# Results for point defects in crystals that contain zirconium: density of states near the Fermi level and defect formation energy

For 20 point defects in crystals that contain zirconium, the density of states near the Fermi level and defect formation energy were calculated with PBE using Quantum ESPRESSO, and the results are given below.

| crystal | crystal structure | defect | DOS within 0.4 eV of the Fermi level (states/eV per atom) | defect formation energy (eV) |
|---|---|---|---|---|
| Ba2ZrNbO6 | Fm-3m | O vacancy, cell of 29 atoms | 0.295 | 6.266 |
| ZrTi7N4 | Amm2 | N vacancy (site 1 of 3), cell of 23 atoms | 0.660 | 4.282 |
| ZrHf3N4 | I4/mmm | C interstitial, cell of 33 atoms | 0.286 | 4.259 |
| Zr3HfN4 | I4/mmm | C interstitial, cell of 33 atoms | 0.299 | 4.229 |
| ZrHf2C2N | P3m1 | C interstitial, +2.4% biaxial strain in the (0001) plane, cell of 25 atoms | 0.229 | 4.090 |
| ZrAlB4 | Pmmm | Al-on-Zr antisite, cell of 24 atoms | 0.189 | 3.218 |
| Zr2Hf3N5 | R-3m | N vacancy (next to 6 Zr), cell of 29 atoms | 0.322 | 3.085 |
| Zr2Al | I4/mcm | Al vacancy, cell of 23 atoms | 1.092 | 2.242 |
| Zr2HfTiSi8 | Cm | Si vacancy (site 2 of 6), cell of 23 atoms | 0.297 | 1.083 |
| Zr3O | R-3c | Zr vacancy, cell of 31 atoms | 0.721 | 0.927 |
| ZrNbFe4 | F-43m | Nb-on-Fe antisite, cell of 24 atoms | 1.142 | 0.886 |
| ZrTiC2 | P4/mmm | C vacancy (next to 2 Ti and 4 Zr), cell of 31 atoms | 0.227 | 0.846 |
| ZrTa2C3 | P-3m1 | Ta-on-Zr antisite, cell of 24 atoms | 0.315 | 0.778 |
| ZrTaC2 | R-3m | C vacancy, cell of 27 atoms | 0.268 | 0.759 |
| Zr5Bi3As | P6_3/mcm | Zr vacancy (8-fold site), cell of 35 atoms | 0.597 | 0.669 |
| ZrTi5N6 | C2/m | Zr-on-Ti antisite (site 1 of 3), cell of 24 atoms | 0.401 | 0.237 |
| ZrHfCN | R3m | Zr-on-Hf antisite, cell of 28 atoms | 0.241 | 0.085 |
| Zr2HfCN2 | P3m1 | Hf-on-Zr antisite (next to 6 N), cell of 24 atoms | 0.296 | -0.006 |
| Zr2AlN | P6_3/mmc | H interstitial, cell of 33 atoms | 0.368 | -0.105 |
| ZrTiSi4 | Amm2 | Zr-on-Ti antisite, cell of 30 atoms | 0.275 | -0.139 |

The defect formation energy ranges from -0.139 eV for the Zr-on-Ti antisite in ZrTiSi4 to 6.266 eV for the O vacancy in Ba2ZrNbO6. Sorting by density of states near the Fermi level gives no clear order in defect formation energy. The O vacancy in Ba2ZrNbO6 and the Si vacancy in Zr2HfTiSi8 have nearly the same density of states near the Fermi level, 0.295 states/eV per atom and 0.297 states/eV per atom, but clearly different defect formation energy: 6.266 eV against 1.083 eV.